**Calculated density of states near the Fermi level and distance to the site's neighbours of silicon-doped crystals**

The table below lists density of states near the Fermi level and distance to the site's neighbours for 13 silicon-doped crystals, all calculated with PBEsol in VASP 6.6.1.

```
crystal     crystal structure                                                                defect  DOS within 0.4 eV of the Fermi level (states/eV per atom)  mean distance to neighbours (Å)
Nb3Sn                   Pm-3n                                            Si-doped, cell of 32 atoms                                                      1.099                             2.83
Ti4AlGeC2               P-6m2                                            Si-doped, cell of 32 atoms                                                      0.393                             2.88
HfNbC2                  P-6m2                                            Si-doped, cell of 36 atoms                                                      0.379                             2.46
ZnAl2                   P-3m1                                            Si-doped, cell of 24 atoms                                                      0.361                             2.81
ZrTa3C4                 Pm-3m                                            Si-doped, cell of 32 atoms                                                      0.319                             2.41
Sb                       R-3m  Si-doped, +1.5% biaxial strain in the (0001) plane, cell of 32 atoms                                                      0.297                             2.97
ScPd3              Cu3Au type                                            Si-doped, cell of 32 atoms                                                      0.294                             2.76
Al2PN                    R-3m                                            Si-doped, cell of 28 atoms                                                      0.186                             2.47
AlBSb2                    R3m                                            Si-doped, cell of 28 atoms                                                      0.173                             2.69
Al2In2Sb3P                R3m                                            Si-doped, cell of 32 atoms                                                      0.144                             2.55
Al3GaAs2N2                R3m                                            Si-doped, cell of 32 atoms                                                      0.143                             2.33
Ga3As2N                  P3m1                                            Si-doped, cell of 24 atoms                                                      0.137                             2.34
Ga3PN2                   P3m1                                            Si-doped, cell of 36 atoms                                                      0.112                             1.78
```

Si-doped Sb shows the largest distance to the site's neighbours in the table (2.97 Å), while Si-doped Ga3PN2 shows the smallest (1.78 Å). The distance to the site's neighbours and the density of states near the Fermi level mostly rise together in this table. Compared with Si-doped HfNbC2, Si-doped ScPd3 has a larger distance to the site's neighbours, 2.76 Å against 2.46 Å. Even so, its density of states near the Fermi level of 0.294 states/eV per atom is lower than that of Si-doped HfNbC2, 0.379 states/eV per atom. Also at odds with the tendency is Si-doped AlBSb2 relative to Si-doped ZrTa3C4. Its distance to the site's neighbours (2.69 Å) is larger than that of Si-doped ZrTa3C4 (2.41 Å), and still its density of states near the Fermi level (0.173 states/eV per atom) is lower than the value for Si-doped ZrTa3C4 (0.319 states/eV per atom). The 3 crystals that contain gallium have a mean distance to the site's neighbours of 2.15 Å. The others average 2.68 Å. Close in distance to the site's neighbours at 2.83 Å and 2.81 Å, Si-doped Nb3Sn and Si-doped ZnAl2 stand well apart in density of states near the Fermi level, at 1.099 states/eV per atom and 0.361 states/eV per atom.